Calculated electron affinity, band gap and ionisation energy of films that contain gallium

Calculations with PBE0@PBE in GPAW 26.7.0 gave the electron affinity, band gap and ionisation energy of 12 films that contain gallium, which are listed in the table. Before these calculations, the structures were relaxed with PBE.

```
crystal	crystal structure	film	electron affinity (eV)	band gap (eV)	ionisation energy (eV)
AlGaO3(0001)	R-3	17.9 Å	2.1	6.1	8.220
GaInP2(11-20)	R3m	4.1 Å	3.0	3.3	6.314
AlGa4P5(100)	Imm2	3.9 Å	3.1	3.4	6.521
GaAlSb2(11-20)	R3m	8.8 Å	3.4	1.9	5.319
Al2GaInN4(010)	Cm	8.1 Å	3.5	3.2	6.673
GaAs(110)	zinc blende	12.2 Å	3.5	2.1	5.625
Ga2Se3(010)	–	12 Å, Se at the surface	3.6	2.8	6.424
GaN(110)	zinc blende	9.6 Å	3.7	3.3	7.028
Al2GaP3(010)	Imm2	17.5 Å	3.8	2.5	6.348
AlGa2P3(100)	Cmc2_1	5.8 Å	3.9	2.6	6.503
AlGa2P2N(010)	Cm	5.5 Å	4.0	2.3	6.350
Ga5AsP4(010)	Cm	5.9 Å	4.3	1.8	6.072
```

The ionisation energy mostly rose with the band gap across the table. GaInP2(11-20) and AlGa2P3(100) went against this tendency. GaInP2(11-20) had the larger band gap (3.3 eV against 2.6 eV), yet its ionisation energy (6.314 eV) was lower than that of AlGa2P3(100) (6.503 eV). The band gap was largest for AlGaO3(0001), with 6.1 eV, and smallest for Ga5AsP4(010), with 1.8 eV.